This table holds calculated band gap, mean nearest-neighbour distance, electron affinity and surface energy for 9 films that contain germanium. The calculations used PBEsol and were run in VASP 6.6.1.

```
crystal         crystal structure    film  band gap (eV)  mean nearest-neighbour distance (Å)  electron affinity (eV)  surface energy (J/m²)
Mg2Ge(111)           antifluorite   7.4 Å          0.658                                 2.71                   2.755                    0.7
Si3GeC2(100)                 Imm2   9.6 Å          0.555                                 1.95                   4.765                    1.5
GeO2(001)                P4_12_12   9.0 Å          2.159                                 1.72                   5.917                    1.6
MgGeN2(100)                Pna2_1  13.7 Å          1.439                                 1.88                   3.461                    1.8
CaGeN2(110)                 I-42d   5.7 Å          1.750                                 1.95                   2.641                    1.4
SiGeSn2O8(100)               Cmm2   9.6 Å          0.917                                 1.85                   6.133                    1.1
MgGeO3(11-20)                 R-3   9.9 Å          2.614                                 1.88                   4.337                    1.5
Ga2SiGeO7(010)                 Cm  12.4 Å          2.736                                 1.73                   4.928                    1.0
Y2HfGeO7(010)                  Cm   9.3 Å          3.696                                 1.90                   2.083                    1.2
```

In this set, SiGeSn2O8(100) has the largest electron affinity and Y2HfGeO7(010) the smallest electron affinity, with values of 6.133 eV and 2.083 eV. Crystals with a larger electron affinity mostly have a smaller mean nearest-neighbour distance. An exception to this is Mg2Ge(111). Its electron affinity (2.755 eV) is larger than that of Y2HfGeO7(010) (2.083 eV), yet its mean nearest-neighbour distance (2.71 Å) is larger than the 1.90 Å of Y2HfGeO7(010). For the crystals that contain silicon, 3 in all, the mean electron affinity comes to 5.275 eV, against 3.532 eV for the remaining ones.